This table covers 18 crystals of space group R3m that contain nitrogen. Listed are elastic constant C11, elastic constant C33 and minimum optical phonon frequency, calculated at the PET-OMat-S level with UPET.

| crystal | C11 (GPa) | C33 (GPa) | min. optical phonon at Γ (cm⁻¹) |
|---|---|---|---|
| GaB4PN4 | 419.9 | 696.0 | 150 |
| Ga5B2N7 | 234.5 | 492.5 | 68 |
| Ti4MoCN4 | 470.5 | 440.7 | 89 |
| Zr3HfC3N | 439.2 | 426.3 | 95 |
| Al5Ga2N7 | 374.5 | 408.1 | 83 |
| Zr2Ti2VN5 | 414.7 | 407.6 | 114 |
| Y3Sc2Al2N7 | 323.2 | 388.0 | 74 |
| TiNb4CN4 | 423.8 | 383.6 | 84 |
| Hf2TiNb2N5 | 405.2 | 370.7 | 77 |
| Hf2Nb2RuN5 | 456.4 | 303.8 | 68 |
| YAlN2 | 197.9 | 282.0 | 149 |
| AlBSbN | 217.0 | 243.5 | 83 |
| Sc4GaN5 | 223.3 | 242.6 | 65 |
| YGaN2 | 159.1 | 209.4 | 105 |
| GaIn4As3N2 | 52.8 | 130.8 | 29 |
| Li2Cd2AsN | 43.1 | 119.7 | 70 |
| Ga4InSb3N2 | 52.1 | 106.3 | 20 |
| In4Sb2PN | 51.3 | 93.0 | 12 |

The table shows a tendency for elastic constant C33 to be higher where elastic constant C11 is higher. Hf2Nb2RuN5 and Ga5B2N7 do not fit this pattern. Elastic constant C11 is higher for Hf2Nb2RuN5 (456.4 GPa against 234.5 GPa), while its elastic constant C33 is lower (303.8 GPa against 492.5 GPa). At the top of the elastic constant C11 range is Ti4MoCN4 with 470.5 GPa. At the bottom is Li2Cd2AsN with 43.1 GPa. Of the crystals, 3 contain indium. Their elastic constant C11 averages 52.1 GPa, against 320.2 GPa for the remainder.

The calculations do not establish that all listed crystals can be made. Some exist only on paper.